# Crystals that contain oxygen: band gaps

Calculations with PBE in ABINIT provided the band gaps for the 12 crystals that contain oxygen in the following table. All calculations use structures relaxed beforehand with PBEsol. No calculation is needed for the mean atomic mass, which is determined by the formula.

```
crystal                   band gap (eV)  mean atomic mass (u)
Ag2O (antifluorite)               0.000                    77
NaAgO (P4/nmm)                    0.000                    49
LiBiO3 (R-3c)                     0.693                    53
ZrGeO4 (Cmmm)                     1.429                    38
KNbO3 (cubic perovskite)          1.587                    36
MgZnO2 (Cm)                       1.978                    30
CaZnO2 (I4_1/amd)                 2.588                    34
CaZnO2 (R-3m)                     2.891                    34
LuVO4 (I4_1/amd)                  2.961                    48
Si2SnO6 (C222)                    3.347                    30
SiGeN2O (Cm)                      3.631                    29
ZnSiO3 (Pnma)                     3.893                    28
```

There is a tendency for the band gap to be smaller where the mean atomic mass is higher. This does not hold for LuVO4 and MgZnO2. The mean atomic mass of LuVO4 is higher (48 u against 30 u), while its band gap is larger (2.961 eV against 1.978 eV). A mean band gap of 3.624 eV holds for the 3 crystals that contain silicon, against 1.570 eV for all others.